The table below collects the density of states near the Fermi level and work function of 8 films with (100) faces that contain oxygen, all of which were calculated at the LDA level with GPAW 26.7.0. Before these calculations, all structures were relaxed using PBEsol.

| crystal | crystal structure | film | DOS within 0.2 eV of the Fermi level (states/eV per atom) | work function (eV) |
|---|---|---|---|---|
| MoSiO4(100) | Cmmm | 12.7 Å | 0.2 | 6.1 |
| TiWO4(100) | I-4m2 | 5.9 Å | 0.4 | 4.6 |
| RuO2(100) | – | 9 Å, O at the surface | 0.6 | 6.0 |
| TiIrO4(100) | Cmmm | 9.6 Å | 0.6 | 6.3 |
| Ru2SeO3(100) | – | 9 Å, Se at the surface | 0.6 | 5.2 |
| Ru2SO3(100) | – | 9 Å, S at the surface | 0.7 | 5.7 |
| MgCu2O3(100) | Pmmn | 6.0 Å | 0.8 | 4.7 |
| RhO2(100) | rutile | 6.7 Å | 0.9 | 6.7 |

Knowing the work function of a crystal in this set says little about its density of states near the Fermi level, since the two vary without any evident pattern. The largest work function in the set belongs to RhO2(100) (6.7 eV), and the smallest to TiWO4(100) (4.6 eV).